Listed: 9 crystals that contain germanium, with their density, formation energy and mean nearest-neighbour distance from rev-vdW-DF2 calculations in VASP. Mean atomic mass: taken from the formula, not from the calculations.

| crystal | structure | density (g/cm³) | formation energy (eV/atom) | mean nearest-neighbour distance (Å) | mean atomic mass (u) |
|---|---|---|---|---|---|
| Si6GeC5 | P3m1 | 3.3 | -0.074 | 1.935 | 25 |
| MgHf2GeO6 | R3 | 7.4 | -2.984 | 2.069 | 55 |
| GeC | NiAs type | 6.6 | 1.323 | 2.207 | 42 |
| GaInGe2S5 | P3m1 | 4.4 | -0.502 | 2.575 | 54 |
| CdCu2GeTe4 | I-42m | 5.9 | -0.135 | 2.620 | 103 |
| GeSn3Se8 | P2/m | 5.8 | -0.274 | 2.689 | 88 |
| InGe2SbSe5 | R3m | 5.7 | -0.306 | 2.721 | 86 |
| Ga2Ge3Te6 | R3m | 6.2 | -0.148 | 2.819 | 102 |
| AuGe2SbTe5 | P3m1 | 7.4 | -0.049 | 2.940 | 122 |

The mean nearest-neighbour distance tends to be larger where the mean atomic mass is higher. CdCu2GeTe4 and InGe2SbSe5 go against this. CdCu2GeTe4 has the higher mean atomic mass (103 u against 86 u), yet its mean nearest-neighbour distance is smaller: 2.620 Å against 2.721 Å. Similar mean atomic mass, different mean nearest-neighbour distance: MgHf2GeO6 has 55 u and 2.069 Å, GaInGe2S5 has 54 u and 2.575 Å. The mean nearest-neighbour distance is largest for AuGe2SbTe5 (2.940 Å) and smallest for Si6GeC5 (1.935 Å).